## Maximum atomic spin moment and change in volume per atom of point defects in crystals that contain oxygen: calculated values

For 16 point defects in crystals that contain oxygen, the maximum atomic spin moment and change in volume per atom were calculated with LDA, using VASP. The results are collected in the following table.

```
crystal	crystal structure	defect	max. spin moment of an atom (μB)	change in volume (%)
AlInO3	R3c	Zn-doped, cell of 40 atoms	0.10	1.8
SiO2	P4_12_12	25% B	0.19	-12.7
VMnO4	Cmmm	Sn-doped, cell of 24 atoms	2.21	3.9
Zr3HfO8	Pmm2	N-doped, cell of 24 atoms	0.42	0.6
Zr2SiGeO8	I-4	V-doped, cell of 24 atoms	0.94	-3.3
TaNbO5	Pm	N-doped, cell of 28 atoms	0.47	-0.3
HfTi3O8	P2/m	12.5% N	0.46	1.6
Ga2Cd3SnO8	Cm	6.25% N	0.40	0.2
Al3GaO6	R3	Zn-doped, cell of 40 atoms	0.13	1.1
AlGa2InO6	R3	Cd-doped, cell of 40 atoms	0.10	0.3
Li7TaO6	R3	14.3% Ni	0.90	2.3
TiVPb2O6	P4/mmm	8.33% As	0.24	20.1
Ba3W2O9	R-3c	K-doped, cell of 28 atoms	0.14	0.2
Si2CO6	C2	16.7% N	0.52	2.2
HfTiMn2O6	R3	Bi-doped, cell of 40 atoms	4.01	0.9
Li2NbBiO6	R3	Zr-doped, cell of 40 atoms	0.11	-0.8
```

The values of the maximum atomic spin moment were scattered without a clear pattern when set against the change in volume per atom. Crystals that contain titanium, of which there were 3, had a mean change in volume per atom of 7.5 %, compared with -0.3 % for all others.